Density and basal-plane lattice thermal conductivity at 300 K in a set of crystals that contain lithium

The table covers 9 crystals that contain lithium. Its columns give the density and basal-plane lattice thermal conductivity at 300 K, computed with PET-MAD-S 1.6 in UPET 0.3.1. Bear in mind that the mean atomic mass is not a computed value. The formula fixes it.

```
crystal          density (g/cm³)  mean atomic mass (u)  basal-plane lattice thermal conductivity at 300 K (W/(m K))
Li2CN2 (I4/mmm)             1.53                  10.8                                                        16.06
LiBO2 (I-42d)               2.90                  12.4                                                        33.26
LiAlO2 (R-3m)               3.44                  16.5                                                        31.63
LiCoO2 (R-3m)               5.08                  24.5                                                        32.87
KLiSe (P4/nmm)              2.83                  41.7                                                         4.34
Li2HfN2 (P-3m1)             7.42                  44.1                                                        15.97
BaLiP (P-6m2)               3.82                  58.4                                                         4.02
BaLiAs (P-6m2)              4.45                  73.1                                                         3.34
BaLiBi (P-6m2)              5.78                 117.8                                                         4.14
```

Of all the crystals here, LiBO2 has the highest basal-plane lattice thermal conductivity at 300 K: 33.26 W/(m K). At the other end sits BaLiAs, with 3.34 W/(m K). Compare the basal-plane lattice thermal conductivity at 300 K with the mean atomic mass. In most cases the crystal whose basal-plane lattice thermal conductivity at 300 K is higher has the lower mean atomic mass. LiCoO2 is an exception. Its basal-plane lattice thermal conductivity at 300 K is higher than that of Li2CN2 (32.87 W/(m K) against 16.06 W/(m K)). Yet its mean atomic mass is higher: 24.5 u against 10.8 u.